### Computed distance to the site's neighbours, substitution energy and change in volume per atom for nitrogen-doped crystals

Table 1 lists the distance to the site's neighbours, substitution energy and change in volume per atom of 13 nitrogen-doped crystals. I calculated all values with MACE-MPA-0 in MACE.

| crystal | crystal structure | defect | mean distance to neighbours (Å) | substitution energy (eV) | change in volume (%) |
|---|---|---|---|---|---|
| Ti8C5 | R-3m | N-doped, cell of 52 atoms | 2.152 | −2.00 | −0.3 |
| SrNb2PbO6 | P4/mmm | N-doped, cell of 30 atoms | 2.090 | 2.45 | 0.1 |
| Si5Ge | P2/m | N-doped, cell of 24 atoms | 2.066 | 1.08 | −4.9 |
| NaTlO2 | R-3m | N-doped, cell of 28 atoms | 2.444 | 4.24 | 0.2 |
| GeO2 | P3_121 | N-doped, cell of 27 atoms | 1.767 | 4.37 | 2.1 |
| Mg2SiO4 | P-3m1 | N-doped, cell of 42 atoms | 1.698 | 4.90 | 0.7 |
| TiSiC2 | P3m1 | N-doped, cell of 48 atoms | 1.974 | −2.84 | −0.3 |
| HfO2 | Pca2_1 | N-doped, cell of 24 atoms | 2.097 | 5.15 | 0.6 |
| La2MgHfO6 | P2_1/c | N-doped, cell of 40 atoms | 2.115 | 4.89 | 0.4 |
| MoSi3C4 | P3m1 | N-doped, cell of 32 atoms | 1.933 | −1.45 | −1.0 |
| Ta4NbC4 | I4/m | N-doped, cell of 36 atoms | 2.220 | −0.66 | −0.3 |
| Ga7Sb3As4 | R3 | N-doped, cell of 28 atoms | 2.073 | 1.02 | −4.7 |
| BaRuO3 | R-3m | N-doped, cell of 30 atoms | 1.817 | 2.52 | 0.1 |

The calculated substitution energy is lowest for N-doped TiSiC2, with −2.84 eV, and highest for N-doped HfO2, with 5.15 eV. I observe a general tendency for the change in volume per atom to be larger in crystals whose substitution energy is higher, with some exceptions. This does not hold for N-doped Si5Ge and N-doped Ti8C5. Although N-doped Si5Ge has the higher substitution energy (1.08 eV against −2.00 eV), its change in volume per atom (−4.9 %) is smaller than that of N-doped Ti8C5 (−0.3 %). The 4 crystals that contain carbon have a mean substitution energy of −1.74 eV, compared with 3.40 eV for the remaining ones. I considered neutral defects only, with energies given relative to the pure elements as the reservoirs for added or removed atoms.